This screening covered 11 crystals of three elements. Their minimum direct gap and mean nearest-neighbour distance were computed with r2SCAN in VASP 6.6.1 and are collected in the table. Unlike the other columns, the mean atomic mass comes from the formula alone, not from the calculations.

```
crystal          structure  mean atomic mass (u)  minimum direct gap (eV)  mean nearest-neighbour distance (Å)
NaSbF6               Fm-3m                 32.34                     6.11                               1.9361
MgBe2As2             P-3m1                 38.43                     2.87                               2.3904
Ga2B3N5                 Cm                 24.19                     4.19                               1.6390
Na2HgSe2            I4/mmm                 80.90                     1.76                               2.6669
CsRbH2              P4/mmm                 55.10                     2.49                               3.1077
GaPO4                  I-4                 27.45                     5.78                               1.5804
ScAl2N3               P3m1                 23.49                     3.49                               1.9221
NaLuS2                R-3m                 65.52                     3.66                               2.7401
Zn2GeO4               Cmmm                 38.20                     1.84                               1.8901
RbCdF3    cubic perovskite                 50.97                     5.51                               2.3973
LiHS                  Pcca                 13.34                     3.97                               1.7183
```

On the whole, the higher the mean atomic mass, the larger the mean nearest-neighbour distance. The trend has exceptions. Na2HgSe2 has a higher mean atomic mass than CsRbH2 (80.90 u against 55.10 u), yet its mean nearest-neighbour distance, 2.6669 Å, is smaller than that of CsRbH2, 3.1077 Å. The largest mean nearest-neighbour distance in the table, 3.1077 Å, is found for CsRbH2. At the other end, GaPO4 has the smallest mean nearest-neighbour distance, 1.5804 Å.